Calculated density and formation energy of crystals of space group R3m

We calculated the density and formation energy of 13 crystals of space group R3m with PBEsol, using GPAW 26.7.0, and collected the results in the table.

| crystal | density (g/cm³) | formation energy (eV/atom) |
|---|---|---|
| Ba2SrTiMoO8 | 5.0 | -2.8016 |
| GeSn3O8 | 2.9 | -1.2873 |
| Cs2TeI3Br3 | 4.7 | -1.1539 |
| Y2PdPtBi2 | 10.2 | -1.0301 |
| Sc2PdPtBi2 | 10.1 | -0.9184 |
| Ca4Si5Ge3 | 3.2 | -0.4373 |
| GeSn3S4 | 5.0 | -0.4155 |
| GaCuTeS | 5.4 | -0.3491 |
| AlAuSe2 | 6.4 | -0.3219 |
| Al3Ga2SbAs4 | 4.4 | -0.2965 |
| Hg2PBr | 7.2 | -0.1585 |
| HfSiGe2 | 6.0 | 0.3517 |
| SiGe2C | 5.0 | 0.4669 |

There is no clear tendency between formation energy and density among these crystals. Among these crystals, GeSn3O8 has the lowest density (2.9 g/cm³) and Y2PdPtBi2 the highest (10.2 g/cm³).